Computed effective hole mass and minimum direct gap of crystals of three elements

This table lists the effective hole mass and minimum direct gap of 12 crystals of three elements, as calculated with r2SCAN+D4 in VASP 6.6.1. The crystal structures had been relaxed with PBEsol before these calculations.

| crystal | hole mass (mₑ) | minimum direct gap (eV) |
|---|---|---|
| CsAuBr3 (I4/mmm) | 0.1 | 0.4 |
| CsAuI3 (I4/mmm) | 0.1 | 0.5 |
| Cu3AuO2 (R-3m) | 0.4 | 0.6 |
| Cu2AgBr3 (I-4m2) | 0.6 | 0.8 |
| Cu3AgO2 (R-3m) | 0.5 | 1.0 |
| InAlN2 (R3m) | 0.4 | 1.3 |
| NaCu3O2 (R-3m) | 0.8 | 1.5 |
| KCu3O2 (R-3m) | 3.0 | 1.8 |
| AlInO3 (R-3c) | 6.1 | 2.8 |
| La2MgO4 (I4/mmm) | 1.8 | 3.0 |
| AlB2N3 (Imm2) | 0.7 | 3.8 |
| Li5BrCl4 (R-3m) | 0.9 | 6.2 |

Of the crystals in the table, 6 contain oxygen. Their mean effective hole mass is 2.1 mₑ, while the remaining ones average 0.5 mₑ. As a rule, a larger minimum direct gap goes with a larger effective hole mass in this table, though not in every case. AlB2N3 and KCu3O2 go against this tendency. The minimum direct gap of AlB2N3 is larger (3.8 eV against 1.8 eV), but its effective hole mass is smaller (0.7 mₑ against 3.0 mₑ).